## Minimum direct gap, mean nearest-neighbour distance and effective electron mass of crystals that contain nitrogen from calculation

This table gives the minimum direct gap, mean nearest-neighbour distance and effective electron mass of 16 crystals that contain nitrogen. Every value was computed with AM05 using VASP.

```
crystal     structure  minimum direct gap (eV)  mean nearest-neighbour distance (Å)  electron mass (mₑ)
Si3N4            P31c                    4.657                               1.7318                0.69
LiPN2           I-42d                    4.584                               1.7546                0.45
CaCN2            R-3m                    4.350                               1.5400                0.62
AlN          wurtzite                    4.184                               1.8909                0.30
Al4GaBN6         P3m1                    3.589                               1.8106                0.32
Sc2AlN3          P3m1                    2.842                               1.9919                1.53
ScAlInN3         P3m1                    2.177                               2.1698                0.52
Ge3N4            P31c                    2.061                               1.8529                0.24
Sc2AlIn2N5       R-3m                    1.896                               2.2168                0.43
Y2Ga3N5          R-3m                    1.692                               2.2184                0.34
CaGeN2           R-3m                    1.687                               1.9008                0.29
ScAlIn2N4          Cm                    1.507                               2.0090                0.20
YSc2In2N5        R-3m                    1.107                               2.2921                0.34
Y2ScInN4         P2/m                    0.710                               2.3287                0.26
Y2AlIn3N6          Cm                    0.663                               2.1860                0.10
AlGaIn2N4          Cm                    0.595                               1.9635                0.10
```

Crystals with a larger effective electron mass mostly have a larger minimum direct gap as well, though not without exceptions. YSc2In2N5 and Ge3N4 run against this tendency: YSc2In2N5 has the larger effective electron mass of the two (0.34 mₑ against 0.24 mₑ), yet its minimum direct gap is smaller (1.107 eV against 2.061 eV). Sc2AlN3 is another exception: its effective electron mass is larger than that of LiPN2 (1.53 mₑ vs. 0.45 mₑ), yet its minimum direct gap is smaller (2.842 eV vs. 4.584 eV).